## Films with (001) faces: electron affinity, ionisation energy and minimum direct gap

We run VASP 6.6.1 with HSE06 on 14 films with (001) faces and report their calculated electron affinity, ionisation energy and minimum direct gap in the table. The crystal structures stem from an earlier PBEsol relaxation.

```
crystal        crystal structure                     film  electron affinity (eV)  ionisation energy (eV)  minimum direct gap (eV)
TiGeO4(001)               I4_1/a                    7.7 Å                     4.3                     8.8                      4.5
PbSe(001)              rock salt                    9.2 Å                     3.5                     4.7                      1.2
GeSnO4(001)               P2_1/c                    9.8 Å                     6.4                     8.6                      2.2
AgCl(001)                      –   8 Å, Ag at the surface                     3.7                     6.3                      4.2
ScAlInN3(001)                  –  10 Å, Al at the surface                     4.5                     5.5                      1.0
SnS2(001)                  Fd-3m                    5.2 Å                     4.3                     6.6                      2.3
CdSb(001)                   Pbca                    8.5 Å                     3.7                     4.9                      1.4
ZrSO(001)                  P2_13                   11.4 Å                     2.4                     5.3                      3.0
SiGeO4(001)              P-42_1m                   16.7 Å                     4.9                     7.7                      2.8
LaTaO4(001)               P2_1/c                    7.6 Å                     1.1                     6.7                      5.6
CO2(001)                P4_12_12                    7.0 Å                     3.0                    10.5                      7.7
ZrTiO4(001)                 P2/c                   12.7 Å                     3.3                     7.1                      3.8
RhAsTe(001)                P2_13                   12.3 Å                     4.6                     5.1                      0.6
CaMgSi(001)                 Pnma                    8.2 Å                     2.3                     2.8                      0.5
```

At 10.5 eV, the ionisation energy of CO2(001) exceeds that of every other crystal here, and at 2.8 eV, the ionisation energy of CaMgSi(001) falls below all the rest. Where the ionisation energy is higher, the minimum direct gap is usually larger too. GeSnO4(001) and AgCl(001) run against this tendency: GeSnO4(001) has the higher ionisation energy of the two (8.6 eV against 6.3 eV), yet its minimum direct gap, 2.2 eV, is smaller than that of AgCl(001), 4.2 eV. The mean ionisation energy reaches 7.8 eV among the 7 crystals that contain oxygen and 5.1 eV among the rest. SnS2(001) and LaTaO4(001) have nearly the same ionisation energy (6.6 eV and 6.7 eV) but clearly different values of the minimum direct gap (2.3 eV and 5.6 eV).